Work function, density of states near the Fermi level and net spin moment per atom of films with (110) faces

We calculated the work function, density of states near the Fermi level and net spin moment per atom of 11 films with (110) faces with PBE, using VASP, and list them in the table.

```
crystal         crystal structure                    film  work function (eV)  DOS within 0.2 eV of the Fermi level (states/eV per atom)  net moment per atom (μB)
FeCo(110)                       –  8 Å, Fe at the surface                 4.8                                                      0.692                      2.25
MnNi(110)                  P4/mmm                  12.3 Å                 4.6                                                      0.649                      2.18
Fe2CoAg(110)                 Pmmm                   4.3 Å                 4.5                                                      1.097                      1.90
MnCo2Ni(110)                 Pmm2                   6.1 Å                 4.7                                                      1.253                      1.88
Co(110)                       fcc                  10.0 Å                 4.4                                                      1.159                      1.69
CoAu(110)                  P4/mmm                   7.8 Å                 4.9                                                      1.414                      0.93
AlFe(110)               CsCl type                   8.1 Å                 4.6                                                      0.949                      0.72
VMnNi4Si2(110)                  –   8 Å, V at the surface                 4.6                                                      0.997                      0.70
Ni5Pt2(110)                     –  9 Å, Pt at the surface                 5.3                                                      1.735                      0.58
Ni3Pd2(110)                I4/mmm                   3.8 Å                 5.0                                                      1.698                      0.56
NiPt(110)                       –  8 Å, Pt at the surface                 5.2                                                      1.654                      0.51
```

Of the crystals in the table, Ni5Pt2(110) has the largest work function, at 5.3 eV, while Co(110) has the smallest, at 4.4 eV. Crystals with a larger work function tend to have a higher density of states near the Fermi level as well. FeCo(110) and Co(110) provide a counterexample. The work function of FeCo(110) is larger (4.8 eV against 4.4 eV), but the density of states near the Fermi level of FeCo(110) is lower (0.692 states/eV per atom against 1.159 states/eV per atom). The mean work function is 4.9 eV for the 6 crystals that contain nickel and 4.6 eV for those that do not.